## Formation energies of crystals that contain zirconium

For 12 crystals that contain zirconium, the formation energies were calculated with LDA using CP2K, and the results are collected in the table. The mean atomic mass was taken from the chemical formula and was not calculated.

| crystal | structure | mean atomic mass (u) | formation energy (eV/atom) |
|---|---|---|---|
| ZrSnTe4 | I-4 | 120 | -0.24 |
| Zr5Sb3As | P6_3/mcm | 100 | -0.94 |
| ZrTeSe | P3m1 | 99 | -1.17 |
| Zr10SiSb6As | P-31m | 97 | -0.93 |
| ZrSe2 | fluorite | 83 | -1.08 |
| Zr2InC | P6_3/mmc | 77 | -0.81 |
| ZrMoH | Amm2 | 63 | -0.23 |
| Zr2CN | Pmmn | 52 | -1.48 |
| ZrS2 | P4_2/nmc | 52 | -1.58 |
| ZrSO | P2_13 | 46 | -2.85 |
| ZrO2 | Pbca | 41 | -3.83 |
| ZrTiO4 | Pc | 34 | -3.61 |

A higher formation energy tended to go with a higher mean atomic mass in this set. Against this tendency, ZrMoH had a higher formation energy than Zr5Sb3As (-0.23 eV/atom against -0.94 eV/atom) but a mean atomic mass that was lower (63 u against 100 u). In this set, the formation energy was highest for ZrMoH, with -0.23 eV/atom, and lowest for ZrO2, with -3.83 eV/atom.